**Surface energy and work function across films with (10-10) faces**

What this table holds is the surface energy and work function of 17 films with (10-10) faces. None of it is measured: every value comes from LDA calculations run in GPAW 26.7.0.

| crystal | crystal structure | film | surface energy (J/m²) | work function (eV) |
|---|---|---|---|---|
| TiO(10-10) | P-62m | 11.4 Å | 2.397 | 3.893 |
| Hf3CN2(10-10) | P-3m1 | 11.0 Å | 3.303 | 3.984 |
| Ag2F(10-10) | CdI2 type | 7.5 Å | 0.945 | 5.167 |
| TaGeC2(10-10) | P6_3mc | 8.4 Å | 1.846 | 4.576 |
| Hf2CN(10-10) | P-3m1 | 5.4 Å | 2.885 | 3.701 |
| YMgGa(10-10) | P-62m | 12.3 Å | 1.520 | 3.409 |
| CuSn(10-10) | NiAs type | 3.5 Å | 0.897 | 4.527 |
| CoPd(10-10) | P-3m1 | 4.5 Å | 2.128 | 5.348 |
| TaMoN2(10-10) | P-3m1 | 7.4 Å | 2.544 | 4.661 |
| Co2NiSi6(10-10) | P-3m1 | 13.0 Å | 2.256 | 5.105 |
| Mg2CdO3(10-10) | P-3m1 | 7.9 Å | 2.640 | 3.944 |
| NiCu(10-10) | R-3m | 4.9 Å | 2.568 | 5.139 |
| NbSiC2(10-10) | P6_3mc | 8.2 Å | 1.819 | 4.093 |
| PtIr(10-10) | R-3m | 5.5 Å | 2.695 | 5.641 |
| YSc2N3(10-10) | P-3m1 | 8.4 Å | 3.333 | 3.878 |
| Mg2PtSi(10-10) | P6_3/mmc | 11.0 Å | 1.594 | 3.882 |
| LiAuSn2(10-10) | P-3m1 | 3.7 Å | 0.695 | 4.438 |

Of all the crystals here, the work function is largest for PtIr(10-10) (5.641 eV) and smallest for YMgGa(10-10) (3.409 eV). As far as this table goes, the surface energy and the work function have no clear connection. The 3 crystals that contain magnesium have a mean work function of 3.745 eV, while the others average 4.582 eV.